For 9 crystals of four elements, mean nearest-neighbour distance, band gap and density were calculated with VASP at the SCAN+rVV10 level, and the results are collected below. As for the mean atomic mass, it is given by the formula rather than computed.

| crystal | structure | mean nearest-neighbour distance (Å) | band gap (eV) | density (g/cm³) | mean atomic mass (u) |
|---|---|---|---|---|---|
| CdAg2SnTe4 | I-42m | 2.76 | 0.0 | 6.032 | 120 |
| MgAlSbTe | R3m | 2.70 | 1.8 | 4.002 | 75 |
| CdAg2GeTe4 | I-42m | 2.68 | 0.0 | 6.048 | 114 |
| InNiAuSn | P3m1 | 2.60 | 0.0 | 10.721 | 122 |
| Ca2MgAsN | P4/mmm | 2.42 | 0.0 | 3.372 | 39 |
| Mg2GeSnP4 | I-4 | 2.40 | 1.8 | 3.249 | 45 |
| InAu2BSe4 | I-4 | 2.27 | 0.0 | 7.723 | 104 |
| BaCaSn2O6 | P4/mmm | 2.20 | 2.1 | 6.309 | 51 |
| Al2GaInN4 | P3m1 | 1.93 | 1.4 | 5.179 | 37 |

- Crystals with a higher mean atomic mass mostly have a larger mean nearest-neighbour distance as well, though not in every case.
- The trend does not hold for InNiAuSn and MgAlSbTe. Although InNiAuSn has the higher mean atomic mass (122 u against 75 u), its mean nearest-neighbour distance is smaller: 2.60 Å against 2.70 Å.
- At 2.76 Å, the mean nearest-neighbour distance of CdAg2SnTe4 is the largest in the set, while Al2GaInN4 comes lowest with 1.93 Å.